For 11 point defects in crystals that contain phosphorus, the substitution energy and maximum gap near the Fermi level listed here were calculated with PBEsol, using GPAW.

| crystal | crystal structure | defect | substitution energy (eV) | max. gap near the Fermi level (eV) |
|---|---|---|---|---|
| AlIn3P4 | R3m | Zn-doped, cell of 32 atoms | 1.28 | 0.99 |
| MoPO5 | P4/n | Ge-doped, cell of 28 atoms | 2.22 | 2.31 |
| Al3In2As3P2 | R3m | Te-doped, cell of 30 atoms | 1.05 | 0.57 |
| Cd2PCl | R3m | Se-doped, +2.4% biaxial strain in the (0001) plane, cell of 28 atoms | 0.19 | 0.49 |
| Al2In2SbP3 | Pm | Ge-doped, cell of 32 atoms | 1.53 | 0.71 |
| Ge4P2BrCl | – | Se-doped, sheet, cell of 32 atoms | 1.34 | 1.09 |
| Al3As2P | I-4m2 | Ge-doped, cell of 30 atoms | 1.80 | 1.32 |
| Al4Sb3P | Pmm2 | Ge-doped, +2% biaxial strain in the (001) plane, cell of 32 atoms | 1.37 | 0.52 |
| Al3In5As4P4 | Cm | Cd-doped, cell of 32 atoms | 0.76 | 0.51 |
| Al2AsP | P3m1 | Hg-doped, cell of 36 atoms | 1.95 | 1.40 |
| AlGa4P5 | R3m | Si-doped, cell of 30 atoms | 2.31 | 1.26 |

Broadly, the substitution energy and the maximum gap near the Fermi level move in the same direction: the higher the one, the larger the other, with some exceptions. For Ge-doped Al2In2SbP3, the substitution energy of 1.53 eV exceeds the 1.34 eV of Se-doped Ge4P2BrCl, yet its maximum gap near the Fermi level is smaller, 0.71 eV against 1.09 eV, contrary to the trend. At the top of the range in substitution energy stands Si-doped AlGa4P5 with 2.31 eV, while Se-doped Cd2PCl, with 0.19 eV, sits at the bottom. All defects considered here are neutral, with energies given for atoms exchanged with the pure elements.